Table of density of states near the Fermi level, change in volume per atom and distance to the site's neighbours for point defects in crystals that contain niobium

For each of 14 point defects in crystals that contain niobium, the table records the density of states near the Fermi level, change in volume per atom and distance to the site's neighbours as calculated with PBEsol in VASP 6.6.1.

\begin{tabular}{lrrrrr}
\hline
crystal & crystal structure & defect & DOS within 0.4 eV of the Fermi level (states/eV per atom) & change in volume (\%) & mean distance to neighbours (Å) \\
\hline
Hf2Ta3NbC6 & P2/m & Pb-doped, cell of 24 atoms & 0.273 & 3.36 & 2.382 \\
Nb3Al5 & Pmmm & Ga-doped, cell of 32 atoms & 0.523 & -0.14 & 2.859 \\
NbSF2 & P4/mmm & 12.5\% Ta & 0.452 & 0.06 & 2.004 \\
Sr2TiNbO6 & I4/m & 25\% Y & 0.307 & -1.29 & 2.747 \\
Nb3Sb & Pm-3n & Zr-doped, cell of 32 atoms & 0.808 & 0.71 & 3.067 \\
Ti3NbN4 & Cmmm & 25\% C & 0.362 & 1.51 & 2.117 \\
TiNbC2 & R-3m & W-doped, cell of 28 atoms & 0.326 & 0.07 & 2.167 \\
NbPdSi & Pnma & 25\% Ni & 0.581 & -2.58 & 2.346 \\
Nb3Ga & Pm-3n & Zn-doped, cell of 32 atoms & 1.245 & -0.09 & 2.864 \\
TaNb2CN2 & Imm2 & 10\% Hf, +1.5\% biaxial strain in the (001) plane & 0.370 & 0.16 & 2.226 \\
TaNbSe8 & P422 & 12.5\% S & 0.266 & -2.18 & 2.498 \\
ZrTi3NbN5 & I4mm & 20\% S & 0.407 & 13.56 & 2.555 \\
Nb4C3 & R-3m & Si-doped, cell of 28 atoms & 0.376 & 3.33 & 2.402 \\
Zr3Hf2NbN6 & P3m1 & 16.7\% Ta & 0.280 & -1.04 & 2.221 \\
\hline
\end{tabular}

The change in volume per atom ranges from -2.58 % for NbPdSi with 25% Ni to 13.56 % for ZrTi3NbN5 with 20% S. Within this set, knowing the distance to the site's neighbours of a crystal says little about its change in volume per atom.